## Maximum zone-centre phonon frequency without LO shift, volume per atom, Poisson's ratio and minimum optical phonon frequency of crystals that contain tantalum: calculated values

Listed below are 15 crystals that contain tantalum with their maximum zone-centre phonon frequency without LO shift, volume per atom, Poisson's ratio and minimum optical phonon frequency, calculated in the chgnet package at the CHGNet 0.3.0 level.

<table>
<tr><th>crystal</th><th>max. phonon at Γ, no LO shift (cm⁻¹)</th><th>volume per atom (Å³)</th><th>Poisson's ratio</th><th>min. optical phonon at Γ (cm⁻¹)</th></tr>
<tr><td>TaSbO5 (I4mm)</td><td>941.1</td><td>19.0</td><td>0.32</td><td>79.24</td></tr>
<tr><td>TaAu (P4/mmm)</td><td>117.6</td><td>17.7</td><td>0.44</td><td>69.20</td></tr>
<tr><td>TaSO (Cmmm)</td><td>544.2</td><td>15.4</td><td>0.39</td><td>-69.34</td></tr>
<tr><td>TaWO5 (Amm2)</td><td>787.8</td><td>14.2</td><td>0.37</td><td>39.01</td></tr>
<tr><td>Ta3SbN4O4 (Cm)</td><td>866.4</td><td>13.9</td><td>0.38</td><td>58.03</td></tr>
<tr><td>TaSbO4 (Cmmm)</td><td>761.2</td><td>13.9</td><td>0.37</td><td>-55.00</td></tr>
<tr><td>Ba2TaRuO6 (Fm-3m)</td><td>692.1</td><td>13.9</td><td>0.36</td><td>-35.04</td></tr>
<tr><td>MgTaO3 (cubic perovskite)</td><td>503.6</td><td>12.9</td><td>0.38</td><td>-275.29</td></tr>
<tr><td>Ta3VO8 (P2/m)</td><td>731.0</td><td>12.2</td><td>0.39</td><td>53.59</td></tr>
<tr><td>TaW2O8 (Cmmm)</td><td>877.1</td><td>12.2</td><td>0.32</td><td>-134.36</td></tr>
<tr><td>NaLaTaAlO6 (F-43m)</td><td>930.0</td><td>11.8</td><td>0.30</td><td>-188.40</td></tr>
<tr><td>HfTi2TaO8 (Cmmm)</td><td>598.0</td><td>11.6</td><td>0.34</td><td>-42.17</td></tr>
<tr><td>TaRuO4 (Cmmm)</td><td>614.9</td><td>11.6</td><td>0.40</td><td>-89.09</td></tr>
<tr><td>Li2TaNbO6 (R-3)</td><td>859.0</td><td>11.1</td><td>0.25</td><td>-46.73</td></tr>
<tr><td>Li2TaSbO6 (R-3)</td><td>839.7</td><td>10.9</td><td>0.25</td><td>-101.65</td></tr>
</table>

As a tendency, the crystals with the higher Poisson's ratios have the lower maximum zone-centre phonon frequencies without LO shift. Ta3SbN4O4 and HfTi2TaO8 depart from this tendency. The Poisson's ratio of Ta3SbN4O4 is higher (0.38 against 0.34), but its maximum zone-centre phonon frequency without LO shift is higher (866.4 cm⁻¹ against 598.0 cm⁻¹). In the table of phonon frequencies, a negative value stands for an imaginary mode. Such a mode shows that the structure is unstable as given.